For 7 point defects in crystals that contain cadmium, the table gives change in volume per atom and distance to the site's neighbours. The values come from MACE-MPA-0 calculations that I run in MACE.

```json
[
  {"crystal": "Mg2ZnCdTe4", "crystal structure": "P3m1", "defect": "Al-doped, cell of 32 atoms", "change in volume (%)": -2.0, "mean distance to neighbours (Å)": 2.69},
  {"crystal": "CdPbTeS", "crystal structure": "R3m", "defect": "14.3% As", "change in volume (%)": -1.4, "mean distance to neighbours (Å)": 2.97},
  {"crystal": "CdHgS2", "crystal structure": "Cm", "defect": "Ga-doped, cell of 36 atoms", "change in volume (%)": -1.0, "mean distance to neighbours (Å)": 2.35},
  {"crystal": "Ga4CdBi4S", "crystal structure": "Cm", "defect": "Zn-doped, cell of 30 atoms", "change in volume (%)": -0.2, "mean distance to neighbours (Å)": 2.73},
  {"crystal": "MgCd3S4", "crystal structure": "R3m", "defect": "Au-doped, cell of 32 atoms", "change in volume (%)": 0.3, "mean distance to neighbours (Å)": 2.55},
  {"crystal": "ZnCdHgS3", "crystal structure": "Cm", "defect": "As-doped, cell of 36 atoms", "change in volume (%)": 0.9, "mean distance to neighbours (Å)": 2.58},
  {"crystal": "CdHg2Te3", "crystal structure": "P3m1", "defect": "Br-doped, cell of 24 atoms", "change in volume (%)": 1.8, "mean distance to neighbours (Å)": 3.17}
]
```

Sorting by change in volume per atom does not bring the distance to the site's neighbours into any clear order in this set. The mean change in volume per atom is 0.6 % among the crystals that contain mercury (there are 3) and -0.8 % among the others.